# Data for point defects in crystals that contain germanium: maximum shift of a host atom and density of states near the Fermi level

Below are 10 point defects in crystals that contain germanium with their maximum shift of a host atom and density of states near the Fermi level. All values are calculated, with PBEsol in the unnamed code.

| crystal | crystal structure | defect | max. shift of a host atom (Å) | DOS within 0.4 eV of the Fermi level (states/eV per atom) |
|---|---|---|---|---|
| MgFe4GeO8 | F-43m | O vacancy (next to 1 Ge), cell of 27 atoms | 0.2 | 0.507 |
| Si4Ge3SnC2 | Cm | C vacancy (next to 2 Si), cell of 29 atoms | 0.7 | 0.175 |
| RhGe | P2_13 | Ge vacancy, cell of 31 atoms | 0.2 | 0.506 |
| Si4GeC3 | Amm2 | C interstitial, cell of 49 atoms | 0.9 | 0.065 |
| Si9GeC4 | Cm | C vacancy (site 1 of 4), cell of 41 atoms | 0.8 | 0.153 |
| Si2GeC | Cm | C vacancy (site 2 of 3), cell of 35 atoms | 0.5 | 0.175 |
| Si4GeC2 | R3m | Si vacancy (site 6 of 8), cell of 41 atoms | 0.4 | 0.201 |
| Si5Ge5Pb2 | P3m1 | Si vacancy (site 3 of 5), cell of 35 atoms | 1.4 | 0.242 |
| LaIr3Ge2 | P6/mmm | Ge vacancy, cell of 35 atoms | 0.1 | 0.418 |
| Ni2Pt2Si3Ge | Pm | Si vacancy (next to 4 Ni and 1 Pt), cell of 31 atoms | 0.1 | 0.267 |

No crystal here has a density of states near the Fermi level above that of the O vacancy in MgFe4GeO8 (0.507 states/eV per atom) or below that of the C interstitial in Si4GeC3 (0.065 states/eV per atom). As a rule, the maximum shift of a host atom falls as the density of states near the Fermi level rises in this table, though not in every case. I note the Si vacancy in Si5Ge5Pb2 and the C vacancy in Si4Ge3SnC2 as one departure from the rule. The density of states near the Fermi level of the Si vacancy in Si5Ge5Pb2 (0.242 states/eV per atom) is higher than that of the C vacancy in Si4Ge3SnC2 (0.175 states/eV per atom), and still its maximum shift of a host atom, 1.4 Å, is larger than 0.7 Å. The same break occurs between the O vacancy in MgFe4GeO8 and the Ge vacancy in LaIr3Ge2, too. In my data the O vacancy in MgFe4GeO8 has a density of states near the Fermi level of 0.507 states/eV per atom and the Ge vacancy in LaIr3Ge2 one of 0.418 states/eV per atom, so the density of states near the Fermi level of the O vacancy in MgFe4GeO8 is higher. Even so, the maximum shift of a host atom of the O vacancy in MgFe4GeO8 comes out at 0.2 Å, which is larger than the 0.1 Å of the Ge vacancy in LaIr3Ge2. Averaged over the 7 crystals that contain silicon, the density of states near the Fermi level is 0.183 states/eV per atom. For the rest it is 0.477 states/eV per atom.